# Computed Poisson's ratio and volume per atom, crystals of space group F-43m

Listed below are 14 crystals of space group F-43m with their Poisson's ratio and volume per atom. All values were calculated with MACE-MPA-0+D3(BJ), using MACE.

| crystal | Poisson's ratio | volume per atom (Å³) |
|---|---|---|
| ZnAl4CdO8 | 0.32 | 10.1 |
| ZnIn4CdO8 | 0.34 | 13.6 |
| MgZnAl4O8 | 0.29 | 9.5 |
| ZnTeO4 | 0.45 | 27.7 |
| MgZnIn4O8 | 0.32 | 12.9 |
| SnSiO4 | 0.39 | 22.8 |
| MgZnFeH6 | 0.30 | 6.7 |
| ZnGa4CdO8 | 0.34 | 11.1 |
| AlInBi2 | 0.40 | 34.7 |
| CsRbMnF6 | 0.28 | 19.0 |
| ZnWO4 | 0.44 | 27.0 |
| Sc4ZnCdO8 | 0.33 | 12.5 |
| SrCaOsH6 | 0.23 | 11.2 |
| ZnSO4 | 0.43 | 20.4 |

The Poisson's ratio ranges from 0.23 for SrCaOsH6 to 0.45 for ZnTeO4. The volume per atom and the Poisson's ratio broadly rise together in this table. CsRbMnF6 and ZnGa4CdO8 are an exception. The volume per atom of CsRbMnF6, 19.0 Å³, exceeds that of ZnGa4CdO8, 11.1 Å³, yet the Poisson's ratio of CsRbMnF6 is lower: 0.28 against 0.34. Among the crystals, the 10 that contain oxygen average 0.36 in Poisson's ratio. The others average 0.30. ZnGa4CdO8 (11.1 Å³) and SrCaOsH6 (11.2 Å³) are close in volume per atom, yet their Poisson's ratio values, 0.34 and 0.23, differ clearly.